The table below lists the elastic constant C11 and minimum optical phonon frequency of 9 crystals of three elements, all calculated with MACE-MPA-0 in MACE.

| crystal | C11 (GPa) | min. optical phonon at Γ (cm⁻¹) |
|---|---|---|
| B2PN (R3m) | 327.17 | 285.7 |
| Ti2CdHg (Heusler) | 93.20 | 88.6 |
| TaNbGe2 (R-3m) | 222.17 | 97.8 |
| Mg2GeO4 (P-3m1) | 159.91 | 122.0 |
| ReWO6 (P4/mmm) | 359.79 | -42.3 |
| ZrW4C5 (P-6m2) | 696.81 | 69.2 |
| KNbO3 (cubic perovskite) | 336.60 | -217.9 |
| Pt6PbSb (P4/mmm) | 212.77 | 47.8 |
| Sc2AlN3 (P-3m1) | 421.93 | 180.1 |

The elastic constant C11 spans from 93.20 GPa for Ti2CdHg to 696.81 GPa for ZrW4C5. Sorting by minimum optical phonon frequency leaves the elastic constant C11 without a clear pattern.

The table uses negative numbers for imaginary phonon frequencies. So wherever a negative frequency shows up, we can conclude that the structure is not stable in this form.